**Table of effective electron mass and isotopically pure lattice thermal conductivity at 300 K for crystals that contain selenium**

The table below lists the effective electron mass and isotopically pure lattice thermal conductivity at 300 K of 8 crystals that contain selenium, which I calculated with PBEsol in VASP 6.6.1.

| crystal | structure | electron mass (mₑ) | lattice thermal conductivity at 300 K, single isotopes (W/(m K)) |
|---|---|---|---|
| Be2TeSe | P-4m2 | 0.3 | 85.63 |
| Mg3BeSe4 | P-43m | 0.2 | 17.01 |
| MgZn3Se4 | I-42m | 0.1 | 12.15 |
| TaCu3Se4 | P-43m | 1.1 | 6.07 |
| Ga2CdSe4 | I-4 | 0.1 | 4.58 |
| Zn5HgSe2S4 | P3m1 | 0.1 | 3.37 |
| NaLaSe2 | R-3m | 0.6 | 2.90 |
| Bi2SeO2 | I4/mmm | 0.2 | 2.50 |

I obtain the highest isotopically pure lattice thermal conductivity at 300 K for Be2TeSe, with 85.63 W/(m K), and the lowest for Bi2SeO2, with 2.50 W/(m K). The isotopically pure lattice thermal conductivity at 300 K and the effective electron mass do not appear to be related in any clear way here.